## Vanadium-doped crystals and their calculated substitution energy and density of states near the Fermi level

The table below collects the substitution energy and density of states near the Fermi level of 8 vanadium-doped crystals, all of which were calculated at the PBEsol level with Quantum ESPRESSO.

```
crystal   crystal structure                     defect  substitution energy (eV)  DOS within 0.4 eV of the Fermi level (states/eV per atom)
Zr3O                 P6_322  V-doped, cell of 24 atoms                       1.2                                                        0.7
AlRu              CsCl type  V-doped, cell of 32 atoms                       0.0                                                        0.7
WMoN2                 P-3m1  V-doped, cell of 36 atoms                      -1.8                                                        0.5
W                       bcc  V-doped, cell of 32 atoms                      -0.4                                                        0.5
WN                   P6_3mc  V-doped, cell of 32 atoms                      -1.9                                                        0.4
HfTiSi2                R-3m  V-doped, cell of 32 atoms                       1.0                                                        0.3
Re4As6S3                R3m  V-doped, cell of 26 atoms                      -0.1                                                        0.3
Hf2TiC3                Cmmm  V-doped, cell of 24 atoms                       1.2                                                        0.2
```

The densities of states near the Fermi level do not follow the substitution energies in any recognisable way across these crystals. Averaged over the 3 crystals that contain tungsten, the substitution energy is -1.4 eV, while the other crystals average 0.7 eV.

The defect energies are for neutral defects, with atoms exchanged with the pure elements.